Crystals of space group P2/m and their mean nearest-neighbour distance, Debye temperature and bulk modulus

Each row is one of 8 crystals of space group P2/m. The columns give the mean nearest-neighbour distance, Debye temperature and bulk modulus. These are calculated values (PBEsol, VASP 6.6.1).

```
crystal,mean nearest-neighbour distance (Å),elastic Debye temperature (K),bulk modulus (GPa)
FeRuS4,2.237,638.3,175
YScInN3,2.307,586.4,184
FeSeS,2.255,567.7,149
Al5Co,2.593,547.0,111
ScAg2AsS4,2.599,269.6,87
ScAg2SbS4,2.648,247.1,81
ScAg2BiS4,2.664,216.6,78
PtSnTe4,2.762,176.9,59
```

Of all crystals in the table, FeRuS4 has the highest Debye temperature (638.3 K). PtSnTe4 has the lowest Debye temperature (176.9 K). Crystals with a larger mean nearest-neighbour distance tend to have a lower Debye temperature. Not all crystals follow it. YScInN3 has a larger mean nearest-neighbour distance than FeSeS, 2.307 Å versus 2.255 Å. Its Debye temperature, however, is higher: 586.4 K versus 567.7 K. Split the table into two groups. The 3 crystals that contain silver have a mean Debye temperature of 244.4 K. The rest have a mean of 503.3 K. The mean nearest-neighbour distance of Al5Co is 2.593 Å. That of ScAg2AsS4 is 2.599 Å, almost the same. Still, their Debye temperature values differ clearly: 547.0 K and 269.6 K.

Keep in mind that some of these crystals exist only on paper. Calculations like these cannot tell whether all of them can be made.